The table lists the density of states near the Fermi level and work function of 15 films with (100) faces that contain silicon. All values were calculated with r2SCAN in VASP 6.6.1. Relaxation of the structures was done earlier, with PBE.

| crystal | crystal structure | film | DOS within 0.2 eV of the Fermi level (states/eV per atom) | work function (eV) |
|---|---|---|---|---|
| Co2SiGe(100) | C2/m | 11.6 Å | 0.59 | 4.5 |
| LaSi(100) | Cmcm | 6.9 Å | 0.72 | 3.5 |
| NiPdSi2(100) | Pmn2_1 | 6.8 Å | 0.38 | 4.7 |
| Zr3Si2(100) | P4/mbm | 10.7 Å | 0.89 | 3.5 |
| W3Si4Ge2(100) | Fmm2 | 4.6 Å | 0.59 | 4.8 |
| CoNiRuSi6(100) | Imm2 | 5.7 Å | 0.36 | 4.9 |
| TiMoSi2(100) | Pmn2_1 | 5.9 Å | 0.71 | 4.5 |
| TiSiGe(100) | Fdd2 | 3.7 Å | 0.55 | 4.0 |
| CoNiIrSi6(100) | I4mm | 3.9 Å | 0.38 | 4.7 |
| TiNiSi2(100) | Pmn2_1 | 5.7 Å | 0.69 | 4.5 |
| TiSi2(100) | Cmcm | 3.5 Å | 1.05 | 4.5 |
| CoNiSi4(100) | Pmmn | 3.8 Å | 0.39 | 4.7 |
| TiPtSiGe(100) | Pmn2_1 | 5.4 Å | 0.57 | 4.6 |
| CeNi2SiGe(100) | I4mm | 8.2 Å | 1.50 | 3.9 |
| NiPtSi2(100) | Pmn2_1 | 5.3 Å | 0.43 | 4.8 |

Crystals with a higher density of states near the Fermi level mostly have a smaller work function. The tendency does not hold for Co2SiGe(100) and TiSiGe(100). The density of states near the Fermi level of Co2SiGe(100) is higher (0.59 states/eV per atom, against 0.55 states/eV per atom for TiSiGe(100)). Its work function is larger (4.5 eV, against 4.0 eV). For LaSi(100), the density of states near the Fermi level is 0.72 states/eV per atom and the work function is 3.5 eV. For TiMoSi2(100), they are 0.71 states/eV per atom and 4.5 eV. So the density of states near the Fermi level matches closely, but the work function clearly differs. Split the table into the 4 crystals that contain cobalt and the rest. The mean density of states near the Fermi level is 0.43 states/eV per atom for the first group and 0.73 states/eV per atom for the second.